We report the volume per atom and density of 10 crystals of space group C2/m, calculated at the r2SCAN level with VASP 6.6.1. Unlike the other columns, the mean atomic mass is determined by the formula and not by calculation.

| crystal | volume per atom (Å³) | mean atomic mass (u) | density (g/cm³) |
|---|---|---|---|
| GeSb2Te4 | 29.9 | 118.1 | 6.57 |
| HfPtSn2Se8 | 26.0 | 103.6 | 6.60 |
| Sn6Te2SeS3 | 27.7 | 95.2 | 5.72 |
| Zr2Hf2CN3 | 12.0 | 74.2 | 10.24 |
| TaNb3C4 | 11.2 | 63.5 | 9.39 |
| Hf2Ti3N5 | 10.4 | 57.1 | 9.08 |
| ZrNb5C6 | 11.5 | 52.3 | 7.55 |
| Nb8Ag2O21 | 11.3 | 41.8 | 6.11 |
| Ti3CN2 | 9.7 | 30.6 | 5.22 |
| ScAlO3 | 11.3 | 24.0 | 3.54 |

On the whole, the data show a positive tendency, with a higher mean atomic mass mostly found alongside a larger volume per atom. One exception is ScAlO3 relative to Hf2Ti3N5. The volume per atom is 11.3 Å³ for ScAlO3 and 10.4 Å³ for Hf2Ti3N5, but the mean atomic mass of ScAlO3, 24.0 u, is lower than the 57.1 u of Hf2Ti3N5.